Results for crystals that contain europium: density and volume per atom

The values below were calculated, not measured. They cover density and volume per atom for 11 crystals that contain europium and were obtained with PBE in the unnamed plane-wave code.

<table>
<tr><th>crystal</th><th>density (g/cm³)</th><th>volume per atom (Å³)</th></tr>
<tr><td>EuH4 (P6/mmm)</td><td>3.527</td><td>14.69</td></tr>
<tr><td>EuRu3 (Cu3Au type)</td><td>11.047</td><td>17.11</td></tr>
<tr><td>EuFe4As12 (Im-3)</td><td>7.227</td><td>17.22</td></tr>
<tr><td>EuOs (CsCl type)</td><td>13.764</td><td>20.64</td></tr>
<tr><td>NaEuC4 (I4/mmm)</td><td>2.430</td><td>25.39</td></tr>
<tr><td>Eu3Si (Cu3Au type)</td><td>7.097</td><td>28.31</td></tr>
<tr><td>EuCd2Sb2 (P-3m1)</td><td>6.785</td><td>30.36</td></tr>
<tr><td>Eu2BeAs2 (P4/mmm)</td><td>4.809</td><td>31.96</td></tr>
<tr><td>EuTe2 (I4/mcm)</td><td>6.866</td><td>32.82</td></tr>
<tr><td>EuBi (WC type)</td><td>8.311</td><td>36.06</td></tr>
<tr><td>EuBi (zinc blende)</td><td>5.851</td><td>51.22</td></tr>
</table>

- In density, the table spanned 2.430 g/cm³ (NaEuC4) to 13.764 g/cm³ (EuOs).
- Across these crystals, the density showed no clear dependence on the volume per atom.
- For each crystal, the mean atomic mass in u was divided by the volume per atom in Å³. Multiplying the result by 1.6605 converted it to a density in g/cm³.